Calculated band gaps for crystals that contain magnesium

The table lists the band gaps of 9 crystals that contain magnesium, calculated with revTPSS in VASP 6.6.1. Structural relaxation had been done earlier with PBE, and those structures were used as input. Mean atomic masses were taken from the formulas and did not come from the calculations.

<table>
<tr><th>crystal</th><th>structure</th><th>band gap (eV)</th><th>mean atomic mass (u)</th></tr>
<tr><td>MgCO3</td><td>Pnma</td><td>4.85</td><td>16.9</td></tr>
<tr><td>ScAlMgO4</td><td>R3m</td><td>4.17</td><td>22.9</td></tr>
<tr><td>MgZnO2</td><td>Pmmn</td><td>1.86</td><td>30.4</td></tr>
<tr><td>MgSn2O3</td><td>P3m1</td><td>0.22</td><td>51.6</td></tr>
<tr><td>MgZn2Ni</td><td>P4/mmm</td><td>0.00</td><td>53.4</td></tr>
<tr><td>Mg2TeSe</td><td>P-6m2</td><td>1.38</td><td>63.8</td></tr>
<tr><td>MgCu4Sn</td><td>F-43m</td><td>0.00</td><td>66.2</td></tr>
<tr><td>MgSnTeSe</td><td>P4/mmm</td><td>0.00</td><td>87.4</td></tr>
<tr><td>Mg4AgBi2Sb3</td><td>Pm</td><td>0.00</td><td>98.8</td></tr>
</table>

The mean band gap was 2.77 eV for the 4 crystals that contain oxygen, and 0.28 eV for the rest. As a tendency, the mean atomic mass was lower for crystals with a larger band gap. Mg2TeSe was an exception when compared with MgSn2O3. Its band gap was larger, 1.38 eV against 0.22 eV, and yet its mean atomic mass was higher, 63.8 u against 51.6 u.